# Calculated lattice parameter c and formation energy of crystals of space group P42_12

This table covers 6 crystals of space group P42_12. For each, it gives the lattice parameter c and formation energy. We calculated them with PBEsol in VASP.

```
crystal  c (Å)  formation energy (eV/atom)
ReMoO6    7.60                       -1.82
WMoO6     7.94                       -2.11
CrWO6     8.39                       -1.80
CrMoO6    8.81                       -1.74
WSO6      9.44                       -1.23
MoSO6     9.52                       -1.18
```

MoSO6 has the highest formation energy in the table, -1.18 eV/atom. WMoO6 has the lowest, -2.11 eV/atom. In most cases, a higher formation energy comes with a larger lattice parameter c. An exception is ReMoO6. Its formation energy of -1.82 eV/atom is higher than the -2.11 eV/atom of WMoO6. Its lattice parameter c of 7.60 Å is smaller than the 7.94 Å of WMoO6.